# Calculated band gaps of crystals of space group P-43m that contain phosphorus

Below are 8 crystals of space group P-43m that contain phosphorus with their band gaps. The values come from PBE calculations in FLEUR MaX-R8.1. Before these calculations, the structures were relaxed with PBEsol. Unlike the other columns, the mean atomic mass comes directly from the formula.

| crystal | band gap (eV) | mean atomic mass (u) |
|---|---|---|
| Al3BP4 | 1.060 | 26.96 |
| Al3InP4 | 1.754 | 39.96 |
| Mg3Sb2P4 | 0.000 | 48.93 |
| AlB3P4 | 0.910 | 22.91 |
| Al4AsP3 | 1.288 | 34.47 |
| NaSrIn3P4 | 0.415 | 64.33 |
| Ga4AsP3 | 1.277 | 55.84 |
| Mg3As2P4 | 0.000 | 38.52 |

Averaged over the 4 crystals that contain aluminium, the band gap is 1.253 eV, against 0.423 eV for the rest. No consistent trend connects the mean atomic mass with the band gap in the table. Bear in mind that PBE usually gives band gaps below the measured values.